Here are 11 crystals that contain molybdenum, with their minimum direct gaps as calculated with HSE06@PBE using GPAW. Structural relaxation was done beforehand, with r2SCAN+rVV10. Mean atomic mass comes straight from the formula rather than from the calculations.

| crystal | structure | mean atomic mass (u) | minimum direct gap (eV) |
|---|---|---|---|
| WMo3Te6Se2 | P3m1 | 116 | 0.898 |
| WMo3Te8 | Pmm2 | 124 | 1.214 |
| Mo4Te7Se | Pm | 113 | 1.214 |
| Mo4Te4Se3S | Pm | 97 | 1.404 |
| MoTe2 | R3m | 117 | 1.566 |
| MoTeSe | P6_3mc | 101 | 1.646 |
| WMo3S8 | Pmm2 | 61 | 2.000 |
| WMoS4 | P-6m2 | 68 | 2.026 |
| Hg2MoO4 | C2/c | 80 | 2.671 |
| MoCl6 | Im-3m | 44 | 2.849 |
| WMoO6 | Pm | 47 | 4.049 |

Looking at minimum direct gap alone, WMoO6 leads with 4.049 eV, and WMo3Te6Se2 trails with 0.898 eV. By and large, the larger the minimum direct gap, the lower the mean atomic mass. Not every pair fits. With a minimum direct gap of 1.566 eV, MoTe2 is ahead of Mo4Te7Se at 1.214 eV, but its mean atomic mass of 117 u is higher than the 113 u of Mo4Te7Se.